# Calculated density and formation energy of crystals of space group R3m

Here we give the density and formation energy of 11 crystals of space group R3m. The values come from rev-vdW-DF2 calculations in VASP. The mean atomic mass is not a calculated result. It follows from the formula.

```
crystal     density (g/cm³)  formation energy (eV/atom)  mean atomic mass (u)
Sc2GeTe2S2             4.35                      -0.548                  68.8
SiGeSb2                4.39                       0.272                  86.1
SrPbPI                 5.69                      -1.094                 113.2
Ge2As2Te4S             5.78                      -0.079                  93.1
VSe2                   5.90                      -0.718                  69.6
In2Ge2Te4S             6.03                      -0.192                 101.9
Si3SnPbC3              6.09                      -0.017                  55.8
YbGeBiCl               7.08                      -1.031                 122.5
PbBiSbSe4              7.10                      -0.360                 122.0
Pb3AsPO8               7.72                      -1.723                  65.8
CuBiHN                 8.63                       0.678                  71.9
```

The density does not follow the mean atomic mass in any clear way here. CuBiHN has the highest density in the table, 8.63 g/cm³. Sc2GeTe2S2 has the lowest, 4.35 g/cm³.